The values in the table below are the band gap and formation energy of 8 crystals that contain selenium, calculated with rev-vdW-DF2 using Quantum ESPRESSO.

```
crystal     structure  band gap (eV)  formation energy (eV/atom)
HfSn2Se3S3         Cm          0.271                      -0.754
NbReW2Se8        Pmm2          0.694                      -0.617
Pb2SeS         P4/mmm          0.262                      -0.610
SnPbSeS          Amm2          0.660                      -0.525
In4Se3           R-3m          0.000                      -0.410
Pd2TeSe3           Pc          0.000                      -0.248
PdPtSe2           R3m          0.000                      -0.224
WSnSe4           P3m1          0.000                      -0.207
```

The band gap and the formation energy broadly run against each other here, so that a larger band gap usually comes with a lower formation energy. NbReW2Se8 and HfSn2Se3S3 go against the trend. With a band gap of 0.694 eV, NbReW2Se8 lies above HfSn2Se3S3 at 0.271 eV, while its formation energy is higher, at -0.617 eV/atom against -0.754 eV/atom. The mean band gap is 0.398 eV for the 3 crystals that contain sulfur and 0.139 eV for all the others.